Calculations with WC in GPAW 26.7.0 have given us the density and volume per atom of 17 crystals that contain tantalum, which are set out in the table below. No calculation stands behind the mean atomic mass, which we obtained from the formula of each crystal.

| crystal | structure | density (g/cm³) | mean atomic mass (u) | volume per atom (Å³) |
|---|---|---|---|---|
| TaPt | CsCl type | 18.7 | 188 | 16.679 |
| TaN | WC type | 15.1 | 97 | 10.690 |
| TaCo2Ru | P4/mmm | 13.1 | 100 | 12.655 |
| Ta6As5P | P-62m | 12.2 | 124 | 16.912 |
| Ta2VC3 | P-3m1 | 12.0 | 75 | 10.339 |
| TaFeSb | half-Heusler | 11.6 | 120 | 17.093 |
| TaNbC | P3m1 | 11.5 | 95 | 13.758 |
| TaMnN2 | P-6m2 | 11.4 | 66 | 9.646 |
| TaMoC2 | P-6 | 11.0 | 75 | 11.359 |
| ZrTaC | P3m1 | 10.5 | 95 | 14.984 |
| TaWMo2C4 | P-6m2 | 10.4 | 76 | 12.096 |
| ZrTaC2 | P-6 | 9.3 | 74 | 13.160 |
| Zr2TiTaN2 | Amm2 | 8.6 | 73 | 14.166 |
| TaAlO4 | Cmmm | 7.2 | 45 | 10.405 |
| NaTaO3 | R3c | 7.0 | 50 | 11.931 |
| TaAl5 | P6_322 | 5.4 | 53 | 16.069 |
| TaNbS8 | P422 | 4.8 | 53 | 18.311 |

There is a general tendency for the density to be higher where the mean atomic mass is higher, even if not every crystal follows it. The comparison between ZrTaC and Ta2VC3 runs the other way. Although the mean atomic mass of ZrTaC is higher, at 95 u against 75 u, its density is lower, at 10.5 g/cm³ against 12.0 g/cm³. That ZrTaC is less dense than Ta2VC3 even though its atoms are heavier follows from the volume per atom, 14.984 Å³ for ZrTaC against 10.339 Å³ for Ta2VC3. With density given by mass over volume per atom, the larger volume of ZrTaC settles the comparison. Another pair that departs from the tendency is TaWMo2C4 and TaMnN2. Although the mean atomic mass of TaWMo2C4 is higher, at 76 u compared with 66 u, its density is lower, with 10.4 g/cm³ against 11.4 g/cm³ for TaMnN2. The comparison between TaWMo2C4 and TaMnN2 is decided by the space each atom occupies. The atoms of TaWMo2C4 are heavier, but with a volume per atom of 12.096 Å³ against 9.646 Å³ they are spread out enough that TaWMo2C4 ends up the less dense crystal, since density is the mean atomic mass divided by the volume per atom.